For 10 crystals of the Cu3Au type, elastic constant C12 and density of states near the Fermi level were calculated with rev-vdW-DF2 in CP2K and are given in the table.

| crystal | C12 (GPa) | DOS within 0.2 eV of the Fermi level (states/eV per atom) |
|---|---|---|
| LaPd3 | 89 | 0.2 |
| Al3Rh | 103 | 0.3 |
| Ag3Pt | 117 | 0.3 |
| Pd3Pb | 108 | 0.3 |
| ZrPd3 | 141 | 0.4 |
| Cu3Pt | 152 | 0.4 |
| LuMg3 | 39 | 0.8 |
| InIr3 | 225 | 1.1 |
| GaIr3 | 254 | 1.2 |
| TaPd3 | 180 | 1.7 |

On the whole, a higher elastic constant C12 went with a higher density of states near the Fermi level in this table. Ag3Pt and LuMg3 did not fit the tendency. Ag3Pt had the higher elastic constant C12, 117 GPa against 39 GPa, and still the lower density of states near the Fermi level, 0.3 states/eV per atom against 0.8 states/eV per atom.